Calculated volume per atom and density of crystals of space group P6/mmm

For 10 crystals of space group P6/mmm, the table reports the volume per atom and density as calculated with PBE in the unnamed code. The calculations do not produce the mean atomic mass. The formula alone determines it.

\begin{tabular}{lrrr}
\hline
crystal & volume per atom (Å³) & mean atomic mass (u) & density (g/cm³) \\
\hline
NaCa2 & 41.9 & 34 & 1.4 \\
Mg4S & 26.6 & 26 & 1.6 \\
Cs & 121.2 & 133 & 1.8 \\
AlP5 & 21.7 & 30 & 2.3 \\
GaH3 & 11.5 & 18 & 2.6 \\
TaBr4 & 36.8 & 100 & 4.5 \\
ScAl2Sb2As & 23.3 & 70 & 5.0 \\
In3Mo3Te & 21.3 & 109 & 8.5 \\
Ta2N & 18.1 & 125 & 11.5 \\
Au2Os & 16.9 & 195 & 19.2 \\
\hline
\end{tabular}

The table places Cs at the top in volume per atom with 121.2 Å³ and GaH3 at the bottom with 11.5 Å³. In most pairs of crystals, the one with the larger volume per atom has the lower density. One exception involves In3Mo3Te and GaH3. The volume per atom of In3Mo3Te (21.3 Å³) exceeds that of GaH3 (11.5 Å³), while its density (8.5 g/cm³) is higher than that of GaH3 (2.6 g/cm³). In In3Mo3Te each atom takes up more room than in GaH3, but the atoms of In3Mo3Te are heavier on average (109 u against 18 u). This makes In3Mo3Te the denser crystal. TaBr4 and AlP5 also break the tendency. The volume per atom of TaBr4 is larger (36.8 Å³ against 21.7 Å³), but its density is higher, at 4.5 g/cm³ against 2.3 g/cm³. Heavier atoms make TaBr4 denser than AlP5: the mean atomic mass is 100 u for TaBr4 and 30 u for AlP5, which more than offsets the larger volume per atom of TaBr4.